# Density and mean nearest-neighbour distance in crystals that contain aluminium

The table holds calculated density and mean nearest-neighbour distance. It covers 13 crystals that contain aluminium. The calculations used LDA in SIESTA 5.4.2. The mean atomic mass is taken directly from the formula.

| crystal | structure | density (g/cm³) | mean nearest-neighbour distance (Å) | mean atomic mass (u) |
|---|---|---|---|---|
| Nb6AlGa | Pm-3 | 8.19 | 2.5994 | 81.8 |
| Al3CoRu2 | Pmmm | 7.65 | 2.4994 | 57.0 |
| Al2CoRh | Heusler | 7.48 | 2.4963 | 54.0 |
| Y3AlGaIn3N8 | Cm | 7.01 | 2.2349 | 51.2 |
| RbHf2AlO6 | P4/mmm | 6.81 | 2.0114 | 56.5 |
| TaAl5 | P-3m1 | 5.44 | 2.7958 | 52.6 |
| AlGa2N3 | I-4m2 | 5.32 | 1.9069 | 34.7 |
| GaAlSb2 | R3m | 4.97 | 2.6384 | 85.1 |
| YScAl2N4 | C2/m | 4.89 | 2.0950 | 30.5 |
| YScAl2O6 | R3 | 4.59 | 1.9501 | 28.4 |
| YAl3 | P6_3/mmc | 3.79 | 2.8035 | 42.5 |
| Al4SbAsP2 | I-42m | 3.34 | 2.4278 | 45.8 |
| AlB2N3 | Cc | 2.89 | 1.5142 | 15.1 |

As a rule, the mean atomic mass is higher where the density is higher. The rule is not strict. Not every pair fits. For Al2CoRh the density is 7.48 g/cm³ and the mean atomic mass is 54.0 u. For GaAlSb2 they are 4.97 g/cm³ and 85.1 u. The mean atomic mass of Al2CoRh is lower, although its density is higher. Why is GaAlSb2 less dense than Al2CoRh despite its heavier atoms? The volume per atom of GaAlSb2 is 28.398 Å³. For Al2CoRh it is 11.975 Å³. Density equals mean atomic mass divided by volume per atom, and the volume difference outweighs the mass difference. A calculated result says nothing about synthesis. Some of these crystals are known only on paper.